Computed density of states near the Fermi level and mean nearest-neighbour distance of selected crystals that contain ruthenium

The following 9 crystals that contain ruthenium were calculated with r2SCAN, using VASP. For each crystal the table shows the density of states near the Fermi level and mean nearest-neighbour distance.

| crystal | structure | DOS within 0.2 eV of the Fermi level (states/eV per atom) | mean nearest-neighbour distance (Å) |
|---|---|---|---|
| Ir3Ru7 | P-6m2 | 0.840 | 2.651 |
| Nb2Co3Ru3 | P-4m2 | 1.006 | 2.624 |
| TiNbAl3IrRu4 | Amm2 | 0.333 | 2.566 |
| Al4CoPtRu2 | P4/mmm | 0.353 | 2.542 |
| Al4CoNiRu2 | Cmmm | 0.422 | 2.516 |
| NiCu3Ru | I4mm | 0.938 | 2.501 |
| Ru2SiGe3 | P3m1 | 0.443 | 2.431 |
| Pd3Pt2RuSi3 | Pm | 0.386 | 2.410 |
| Ru2Mo2CN3 | P3m1 | 0.794 | 2.044 |

Of all the crystals listed, Ir3Ru7 has the largest mean nearest-neighbour distance, at 2.651 Å. The smallest value belongs to Ru2Mo2CN3, at 2.044 Å. In this table there is no clear relation between the mean nearest-neighbour distance and the density of states near the Fermi level. Keep in mind that these calculations say nothing about whether each crystal can be made. Some of them are known only from calculations.